Crystals of space group I4mm: Fermi velocity and density of states near the Fermi level

We calculated the Fermi velocity and density of states near the Fermi level of 6 crystals of space group I4mm with r2SCAN, using VASP. The values are collected below. The geometries used here were relaxed with PBE in a separate step. Unlike the other columns, the mean atomic mass needs no calculation and follows from the formula.

```
crystal  mean atomic mass (u)  mean Fermi velocity (×10⁵ m/s)  DOS within 0.2 eV of the Fermi level (states/eV per atom)
AlCuAg                  66.13                            11.5                                                        0.2
NiCuRu                  74.44                             2.9                                                        1.2
FeCoPt                 103.29                             4.5                                                        0.6
TaSiGe                  93.89                             8.1                                                        0.3
CuSnO2                  53.56                             2.4                                                        0.5
SnP                     74.84                            13.9                                                        0.2
```

There is a general tendency for the Fermi velocity to be lower in crystals where the density of states near the Fermi level is higher. An exception appears with NiCuRu, whose density of states near the Fermi level of 1.2 states/eV per atom exceeds that of CuSnO2 (0.5 states/eV per atom). Its Fermi velocity, 2.9 ×10⁵ m/s, is nevertheless higher than that of CuSnO2, 2.4 ×10⁵ m/s.